Each row gives the calculated electron affinity, ionisation energy and minimum direct gap for one of 10 films that contain silver. The calculations used HSE06@PBE, run in GPAW 26.7.0. Prior to the calculations, each structure was relaxed using r2SCAN.

| crystal | crystal structure | film | electron affinity (eV) | ionisation energy (eV) | minimum direct gap (eV) |
|---|---|---|---|---|---|
| AgInTe2(110) | I-42d | 9.1 Å | 3.89 | 5.66 | 1.77 |
| KAgBr2(10-10) | P-3m1 | 3.7 Å | 2.72 | 6.31 | 3.71 |
| GaAgO2(11-20) | R-3m | 4.5 Å | 4.21 | 6.32 | 2.11 |
| GaAgSe2(110) | I-42d | 6.3 Å | 3.94 | 6.39 | 2.45 |
| InAgS2(100) | Pna2_1 | 10.5 Å | 4.63 | 6.50 | 1.87 |
| AgCl(001) | rock salt | 10.9 Å | 4.14 | 6.72 | 3.77 |
| Ag2S(010) | Cmcm | 6.9 Å | 3.80 | 6.79 | 2.98 |
| AgGaS2(110) | I-42d | 8.2 Å | 3.94 | 6.81 | 2.94 |
| AgHF2(11-20) | R-3m | 9.2 Å | 3.63 | 7.48 | 3.84 |
| AgReO4(001) | I4_1/a | 5.7 Å | 4.67 | 8.40 | 3.89 |

Of all entries, AgReO4(001) has the largest minimum direct gap, at 3.89 eV. AgInTe2(110) has the smallest, at 1.77 eV. The ionisation energy and the minimum direct gap broadly increase together across the table. An exception is InAgS2(100). With a higher ionisation energy than KAgBr2(10-10) (6.50 eV and 6.31 eV), it has the smaller minimum direct gap (1.87 eV and 3.71 eV). KAgBr2(10-10) and GaAgO2(11-20) have nearly the same ionisation energy, 6.31 eV and 6.32 eV, but clearly different minimum direct gaps, 3.71 eV and 2.11 eV.